**Calculated Drude plasma energy and heat capacity at 300 K of elemental crystals**

In the table that follows, each of 6 elemental crystals is listed with its Drude plasma energy and heat capacity at 300 K, as calculated in VASP with LDA.

```
crystal   Drude plasma energy (eV)  isobaric heat capacity at 300 K (J/(K·mol of atoms))
Au (fcc)                     9.030                                                 25.61
Ag (fcc)                     9.369                                                 25.16
Rh (fcc)                    10.435                                                 24.57
W (bcc)                      8.098                                                 24.23
Cu (fcc)                     9.319                                                 24.11
Ru (hcp)                     9.069                                                 23.71
```

No clear connection between the Drude plasma energy and the heat capacity at 300 K can be read from these values. Of all the crystals in the table, Au has the highest heat capacity at 300 K, 25.61 J/(K·mol of atoms), and Ru the lowest, 23.71 J/(K·mol of atoms).